What follows is a table of 18 films with (0001) faces. For each, the surface energy and mean nearest-neighbour distance come from calculations with SevenNet-0, carried out in SevenNet.

| crystal | crystal structure | film | surface energy (J/m²) | mean nearest-neighbour distance (Å) |
|---|---|---|---|---|
| SiO2(0001) | P3_221 | 9.1 Å | 2.207 | 1.5989 |
| GeO2(0001) | P3_221 | 7.7 Å | 0.799 | 1.7682 |
| Ge3N4(0001) | P6_3/m | 7.8 Å | 1.824 | 1.8113 |
| Ti2O3(0001) | R-3c | 6.9 Å | 1.151 | 1.9393 |
| Sr3CrN3(0001) | P6_3/m | 10.5 Å | 0.331 | 2.1056 |
| Fe2S3(0001) | R-3c | 4.7 Å | 0.703 | 2.1758 |
| CrSi2(0001) | P6_222 | 6.3 Å | 1.699 | 2.4380 |
| Co3Ru(0001) | P6_3/mmc | 4.0 Å | 1.783 | 2.4663 |
| Co2Ni(0001) | CdI2 type | 6.0 Å | 1.835 | 2.4845 |
| Co(0001) | hcp | 5.9 Å | 1.928 | 2.4903 |
| WSi2(0001) | P6_422 | 11.1 Å | 1.103 | 2.5279 |
| Cu3Sn(0001) | P6_3/mmc | 8.6 Å | 0.921 | 2.6420 |
| TaNb2Ru9(0001) | P-3m1 | 20.0 Å | 2.078 | 2.6786 |
| Re(0001) | P6_3/mmc | 6.7 Å | 2.297 | 2.7081 |
| Zr2Ta3(0001) | R-3m | 14.6 Å | 1.820 | 2.7747 |
| Zr(0001) | P6/mmm | 11.4 Å | 1.570 | 2.9277 |
| Ag(0001) | hcp | 19.1 Å | 0.725 | 2.9382 |
| Na(0001) | hcp | 9.3 Å | 0.100 | 3.7262 |

The largest mean nearest-neighbour distance belongs to Na(0001) (3.7262 Å), while SiO2(0001) has the smallest (1.5989 Å). In this table, the mean nearest-neighbour distance and the surface energy show no clear relation to each other. The crystals Cu3Sn(0001) and TaNb2Ru9(0001) have nearly the same mean nearest-neighbour distance, 2.6420 Å and 2.6786 Å, yet their surface energy differs clearly: 0.921 J/m² against 2.078 J/m².